## A table of Poisson's ratio, Debye temperature and formation energy for crystals that contain bismuth

The table below lists the Poisson's ratio, Debye temperature and formation energy of 10 crystals that contain bismuth, all calculated with MACE-MPA-0 in MACE.

| crystal | Poisson's ratio | elastic Debye temperature (K) | formation energy (eV/atom) |
|---|---|---|---|
| Cu3BiS4 (P-43m) | 0.40 | 185 | −0.22 |
| ThBi (Imma) | 0.40 | 121 | −0.35 |
| NiAuBi2 (P-3m1) | 0.34 | 174 | −0.07 |
| AlGaBi2 (Cm) | 0.33 | 170 | 0.04 |
| GaIn2BiO6 (R3) | 0.33 | 367 | −1.66 |
| La4BiSbO4 (P4/nmm) | 0.31 | 246 | −2.83 |
| AlGaBi2O6 (R3) | 0.31 | 350 | −1.94 |
| Al2GaBiO6 (R3) | 0.29 | 520 | −2.32 |
| Y4Bi3Sb (Pm-3m) | 0.25 | 218 | −0.97 |
| Sr2AlBiO6 (P4/mmm) | 0.23 | 508 | −2.32 |

As a rule, crystals with a higher Poisson's ratio have a lower Debye temperature, though there are exceptions. Compared with Y4Bi3Sb, GaIn2BiO6 has the higher Poisson's ratio (0.33 against 0.25), yet its Debye temperature of 367 K is higher than the 218 K of Y4Bi3Sb. The 5 crystals that contain oxygen have a mean Poisson's ratio of 0.29, while the rest have a mean of 0.34.